The ionisation energy and surface energy given here for 9 films that contain tellurium come from PBEsol calculations in VASP 6.6.1.

| crystal | crystal structure | film | ionisation energy (eV) | surface energy (J/m²) |
|---|---|---|---|---|
| In4Te3O3(010) | Cm | 6.3 Å | 5.5 | 0.46 |
| Sb4Te5Se(010) | Cm | 8.5 Å | 4.9 | 0.37 |
| GaCuTe2(110) | I-42d | 4.2 Å | 5.0 | 0.35 |
| GeSnTe2(11-20) | C2/m | 4.3 Å | 4.4 | 0.27 |
| MgHgTeSe(11-20) | R3m | 4.4 Å | 5.6 | 0.25 |
| AgInTe2(11-20) | R3m | 9.2 Å | 5.1 | 0.23 |
| GeSn4Te2S3(010) | R3m | 4.2 Å | 4.8 | 0.21 |
| SnPb2TeSe2(010) | Imm2 | 6.2 Å | 4.2 | 0.16 |
| Hg5Te4S(100) | Imm2 | 4.5 Å | 5.1 | 0.14 |

Knowing the ionisation energy says little here about the surface energy.